What follows is a table of 6 crystals that contain copper. The mean nearest-neighbour distance, net spin moment per atom and degree of spin polarisation near the Fermi level given for each were calculated in SIESTA 5.4.2 with WC.

```
crystal           mean nearest-neighbour distance (Å)  net moment per atom (μB)  degree of spin polarisation (%)
CoCuW6 (Pm-3)                                    2.51                     0.161                            22.43
CoCuAgSn (F-43m)                                 2.68                     0.199                            39.45
NiCu2Ru (P4/mmm)                                 2.50                     0.389                            42.55
CoCu3 (Imm2)                                     2.44                     0.346                            51.25
CoCu (WC type)                                   2.46                     0.782                            66.56
CuSO4 (F-43m)                                    1.56                     0.167                            97.36
```

- A higher degree of spin polarisation near the Fermi level mostly goes together with a smaller mean nearest-neighbour distance in this table, although some crystals depart from this.
- CoCuAgSn is an exception: its degree of spin polarisation near the Fermi level is higher than that of CoCuW6 (39.45 % against 22.43 %), yet its mean nearest-neighbour distance is larger, 2.68 Å against 2.51 Å.
- The largest mean nearest-neighbour distance in the table belongs to CoCuAgSn (2.68 Å), the smallest to CuSO4 (1.56 Å).